This table covers 13 crystals with the fcc structure. For each crystal it gives Fermi velocity and lattice parameter a. The values come from rSCAN calculations run in VASP.

| crystal | mean Fermi velocity (×10⁵ m/s) | a (Å) |
|---|---|---|
| Al | 15.37 | 3.9943 |
| Au | 14.27 | 4.1246 |
| Ir | 8.14 | 3.8533 |
| Re | 7.59 | 3.8919 |
| Ru | 7.08 | 3.7869 |
| Rh | 6.34 | 3.8019 |
| Ta | 5.98 | 4.2074 |
| Nb | 5.20 | 4.2057 |
| Hf | 4.70 | 4.4649 |
| Pt | 4.33 | 3.9429 |
| Fe | 3.81 | 3.4085 |
| Ni | 3.42 | 3.4750 |
| Pd | 2.92 | 3.9065 |

The lattice parameter a ranges from 3.4085 Å for Fe to 4.4649 Å for Hf. Knowing the Fermi velocity of a crystal in this table says little about its lattice parameter a.